Below are 12 crystals that contain manganese. Their net spin moments per atom come from calculations with r2SCAN+rVV10, run in VASP. The crystal structures were relaxed beforehand with rev-vdW-DF2, a different method from the one used for these values. Keep in mind that the mean atomic mass is fixed by the formula. It is not an outcome of the calculations.

```
crystal     structure  net moment per atom (μB)  mean atomic mass (u)
MnSbTe3          C2/m                      0.00                   112
MnBiSe3          C2/m                      0.00                   100
Mn3Te4           R-3m                      1.04                    96
MnNiI2Cl2          Cm                      1.17                    73
MnSnS3            R3m                      0.62                    54
Mn2P2Se3S3         R3                      0.00                    50
MnPS3            C2/m                      0.00                    36
MnAsO3           I4mm                      0.19                    36
MnSeO4           Ama2                      0.50                    33
MnSeO4           Pnma                      0.83                    33
MnOF             Pnma                      1.33                    30
MnH2O2           C2/m                      0.00                    18
```

The net spin moment per atom does not follow the mean atomic mass in any obvious way. Neither one rises or falls with the other across the table.